Using VASP 6.6.1, the distance to the site's neighbours and change in volume per atom of 7 caesium-doped crystals that contain rubidium were calculated with PBE. The results are set out in the table below.

| crystal | crystal structure | defect | mean distance to neighbours (Å) | change in volume (%) |
|---|---|---|---|---|
| Rb4Au7Sn2 | R-3m | Cs-doped, cell of 26 atoms | 3.96 | 0.48 |
| Rb | bcc | Cs-doped, cell of 32 atoms | 4.98 | 0.65 |
| RbBi2 | cubic Laves | Cs-doped, cell of 24 atoms | 4.10 | 0.58 |
| RbNaH2 | P4/mmm | Cs-doped, cell of 32 atoms | 2.90 | 2.26 |
| Rb2KGaF6 | Fm-3m | Cs-doped, cell of 40 atoms | 2.67 | 4.65 |
| RbLuSe2 | R-3m | Cs-doped, cell of 28 atoms | 3.49 | 0.98 |
| RbScCdN2 | P-4m2 | Cs-doped, cell of 30 atoms | 3.26 | 0.96 |

The change in volume per atom ranges from 0.48 % for Cs-doped Rb4Au7Sn2 to 4.65 % for Cs-doped Rb2KGaF6. As a rule, though not always, the crystals whose change in volume per atom is larger are those whose distance to the site's neighbours is smaller. Not every pair fits, however. For Cs-doped Rb and Cs-doped Rb4Au7Sn2 the change in volume per atom is 0.65 % and 0.48 %, and the distance to the site's neighbours is 4.98 Å and 3.96 Å, so the larger change in volume per atom here goes with the larger distance to the site's neighbours.